Minimum direct gaps of crystals of two elements

We calculated minimum direct gaps for 7 crystals of two elements with PBE, running PySCF. The values follow. The structures used here had been relaxed with r2SCAN. Mean atomic masses come from the formulas, not from the calculations.

| crystal | mean atomic mass (u) | minimum direct gap (eV) |
|---|---|---|
| Li3Sb (Fm-3m) | 36 | 2.309 |
| AlP (wurtzite) | 29 | 2.436 |
| Li3As (P6_3/mmc) | 24 | 2.087 |
| PbTe (rock salt) | 167 | 0.776 |
| BaTe (rock salt) | 132 | 1.999 |
| BP (wurtzite) | 21 | 2.780 |
| Rb2Se (antifluorite) | 83 | 2.118 |

Broadly, minimum direct gap falls as mean atomic mass rises. Li3Sb and Li3As go against this tendency. The mean atomic mass of Li3Sb is 36 u and that of Li3As is 24 u, but the minimum direct gap of Li3Sb, 2.309 eV, is larger than that of Li3As, 2.087 eV. BP has the largest minimum direct gap in the table, 2.780 eV. The smallest belongs to PbTe, with 0.776 eV.